This table gives calculated values of the isotopically pure lattice thermal conductivity at 300 K, elastic constant C11 and phonon-limited electron mobility at 300 K for 8 crystals that contain magnesium, obtained with PBEsol in Quantum ESPRESSO. For the mobility, the bands were fitted to HSE06 in VASP, and the electron–phonon couplings come from a GGA in Quantum ESPRESSO.

```
crystal  structure  lattice thermal conductivity at 300 K, single isotopes (W/(m K))  C11 (GPa)  electron mobility at 300 K (cm²/(V s))
Mg2TeS       P-4m2                                                             10.18         71                                  215.44
MgS      rock salt                                                             19.34        153                                  140.42
MgZnO2        P3m1                                                             43.71        199                                  182.44
MgZnO2         R3m                                                             44.30        213                                  197.81
MgZn2O3       P3m1                                                             37.01        214                                  209.56
Mg3ZnO4      Pm-3m                                                             22.12        285                                  300.56
MgZnO2        R-3m                                                             10.69        310                                  231.29
Mg3ZnO4     P4/mmm                                                             19.42        323                                  243.87
```

There is a general tendency for the elastic constant C11 to be higher where the phonon-limited electron mobility at 300 K is higher. The tendency does not hold for Mg2TeS and MgZnO2 (P3m1). The phonon-limited electron mobility at 300 K of Mg2TeS, 215.44 cm²/(V s), is higher than that of MgZnO2 (P3m1), 182.44 cm²/(V s), but its elastic constant C11, 71 GPa, is lower than the 199 GPa of MgZnO2 (P3m1). Of the crystals listed, Mg3ZnO4 (P4/mmm) has the highest elastic constant C11, 323 GPa, and Mg2TeS has the lowest, 71 GPa.